# Calculated band gaps of crystals that contain lanthanum

The band gaps of 10 crystals that contain lanthanum were calculated with PBE+D3(BJ) in CP2K 2026.2, and the results are collected in the following table. The crystal structures used here had been relaxed beforehand with another method, PBE. Only the mean atomic mass does not stem from the calculations, since the formula already determines it.

```
crystal      structure  band gap (eV)  mean atomic mass (u)
LaLuAl2O6         Pmma           4.18                 46.38
LaCuSO          P4/nmm           1.77                 62.63
La2O3             R-3c           3.83                 65.16
La2O3             Pnma           2.50                 65.16
La2O3             Pbcn           3.87                 65.16
LaLuO3            Pnma           4.65                 72.38
K2La2Sb2O         Imm2           0.00                 87.93
LaGaSe3            R3c           1.62                 89.11
Cs3La3Si2I4         Cc           0.56                114.94
La3Sn4            Cmcm           0.00                127.37
```

Averaging the band gap over the 7 crystals that contain oxygen gives 2.97 eV, compared with 0.73 eV for the rest. If we order the crystals by mean atomic mass, the band gap mostly decreases along the list, so a higher mean atomic mass tends to come with a smaller band gap. A case that runs against it is LaLuO3, whose mean atomic mass of 72.38 u exceeds the 62.63 u of LaCuSO, while its band gap of 4.65 eV is larger than the value for LaCuSO, 1.77 eV. It should be kept in mind that such calculations cannot tell us whether every one of these crystals can be made. Some are known only on paper.